Calculated minimum direct gaps of crystals that contain sulfur

For 13 crystals that contain sulfur, we collect here the minimum direct gaps as obtained from LDA calculations carried out in PySCF 2.15.1. The geometries were taken from an earlier relaxation with r2SCAN+D3(BJ). The column for mean atomic mass is derived from the chemical formula rather than from the calculations.

| crystal | structure | minimum direct gap (eV) | mean atomic mass (u) |
|---|---|---|---|
| As2S3 | P2_1/c | 1.96 | 49.2 |
| W3MoSeS7 | P3m1 | 1.42 | 79.2 |
| WMoSe3S | P2_1/m | 1.32 | 91.5 |
| WMoTeS3 | Cm | 1.25 | 83.9 |
| HfS2 | P2_1/m | 1.23 | 80.9 |
| HfPtSe2S2 | P3m1 | 1.17 | 99.3 |
| HfSnSe3S | P3m1 | 1.10 | 94.4 |
| W2Mo2SeS7 | P3m1 | 1.06 | 71.9 |
| RuS2 | Pa-3 | 0.98 | 55.1 |
| SnSeS | P6_3mc | 0.97 | 76.6 |
| Sn4Se5S3 | Cm | 0.85 | 80.5 |
| Hf2SeS3 | Cm | 0.77 | 88.7 |
| MoSeS | P-3m1 | 0.72 | 69.0 |

In terms of minimum direct gap, the table spans from MoSeS, at 0.72 eV, up to As2S3, at 1.96 eV. The mean atomic mass does not follow the minimum direct gap in any recognizable way across these crystals. Although the minimum direct gap of RuS2 (0.98 eV) is close to that of SnSeS (0.97 eV), the mean atomic mass is quite different: 55.1 u for RuS2 against 76.6 u for SnSeS.